Calculated density of states near the Fermi level, mean nearest-neighbour distance, formation energy and density for crystals of three elements

Each row is one of 9 crystals of three elements. The columns give the density of states near the Fermi level, mean nearest-neighbour distance, formation energy and density. These are calculated values (PBEsol, VASP).

```
crystal,structure,DOS within 0.2 eV of the Fermi level (states/eV per atom),mean nearest-neighbour distance (Å),formation energy (eV/atom),density (g/cm³)
LaVO3,cubic perovskite,0.544,2.08,-3.0166,7.0
TiCuN2,P6_3/mmc,0.721,2.09,-0.4121,6.1
Ga2CO,R-3m,0.135,2.13,-0.2240,6.8
Co3Ge2S2,R-3m,0.627,2.24,-0.3739,6.9
CoCuSi2,Pmc2_1,0.303,2.28,-0.3304,6.1
CuAuP,P4/nmm,0.371,2.35,0.2101,10.4
TaCu6W,P4/mmm,0.569,2.58,0.3313,11.8
GaCu2Au,Heusler,0.272,2.61,-0.0946,11.9
Na6CS,R-3m,0.161,2.71,0.2457,1.9
```

TaCu6W has the highest formation energy in the table, with 0.3313 eV/atom. LaVO3 has the lowest formation energy, with -3.0166 eV/atom. Compare the formation energy and mean nearest-neighbour distance columns. Mostly, where the formation energy is higher, the mean nearest-neighbour distance is larger too. Compare Ga2CO (formation energy -0.2240 eV/atom, mean nearest-neighbour distance 2.13 Å) with Co3Ge2S2 (formation energy -0.3739 eV/atom, mean nearest-neighbour distance 2.24 Å). Ga2CO has the higher formation energy, yet the smaller mean nearest-neighbour distance.